Summary of computed volume per atom and formation energy for crystals of space group R-3m that contain nitrogen

Calculations with SevenNet-l3i5, carried out in SevenNet, gave the volume per atom and formation energy of 13 crystals of space group R-3m that contain nitrogen shown in the table.

| crystal | volume per atom (Å³) | formation energy (eV/atom) |
|---|---|---|
| TiGeN2 | 11.38 | -0.3733 |
| MgIn2N2 | 14.95 | -0.1769 |
| TiPbN2 | 13.42 | -0.4410 |
| YScGaInN4 | 12.35 | -0.7993 |
| HfTi4N5 | 10.03 | -1.7645 |
| YInN2 | 13.81 | -0.7706 |
| Sc4AlN5 | 10.90 | -1.7634 |
| Zr4TiN5 | 11.76 | -1.6962 |
| Ba2BrN | 30.33 | -1.2672 |
| Sc2Hf2InN5 | 12.84 | -1.4955 |
| Ba2NF | 23.95 | -1.7743 |
| Ge5SnN8 | 10.87 | 0.0861 |
| InAlN2 | 10.77 | -0.3289 |

Within this table, the formation energy could not be predicted from the volume per atom. Although the volume per atom of Sc4AlN5 (10.90 Å³) was close to that of Ge5SnN8 (10.87 Å³), the formation energy differed markedly, at -1.7634 eV/atom against 0.0861 eV/atom. Among these crystals, the formation energy reached its maximum of 0.0861 eV/atom for Ge5SnN8 and its minimum of -1.7743 eV/atom for Ba2NF.